**Results for crystals of four elements: maximum atomic spin moments**

I've put the maximum atomic spin moments of 16 crystals of four elements into the table below. The figures come from r2SCAN calculations run in VASP. The structures had already been relaxed with PBE+U before any of these calculations. The mean atomic masses come straight from the chemical formulae rather than from the calculations.

```
crystal      structure  max. spin moment of an atom (μB)  mean atomic mass (u)
LaV4Ag3O12        C2/m                               0.8                    43
MgV3CdO8        P6_3mc                               1.0                    32
Sr2YNi3O7         Pmm2                               1.5                    42
YNiBO4            Pnma                               1.7                    32
Na2InNiF7         Imma                               1.8                    32
Sr2VPO6         I4/mmm                               1.8                    35
VCd3RhO6           P-1                               1.8                    53
Na2Co2SeO6        C2/m                               2.7                    31
VCoO2F2           Ama2                               2.7                    30
MnTl6Ge2F18      P-3m1                               2.8                    65
Ca6Y2Co4O15         C2                               3.0                    33
BaSr2Mn2O6      I4/mmm                               3.6                    47
Rb3FeNi2F9    P6_3/mmc                               3.7                    40
Cs4CdFe3F12       R-3m                               3.7                    52
Na2Mn2Sb2O7      P-3m1                               3.8                    39
SrMnAgF6          C2/c                               3.8                    40
```

There is no obvious link between the maximum atomic spin moment and the mean atomic mass here. The 4 crystals that contain manganese have a mean maximum atomic spin moment of 3.5 μB, compared with 2.2 μB for the rest.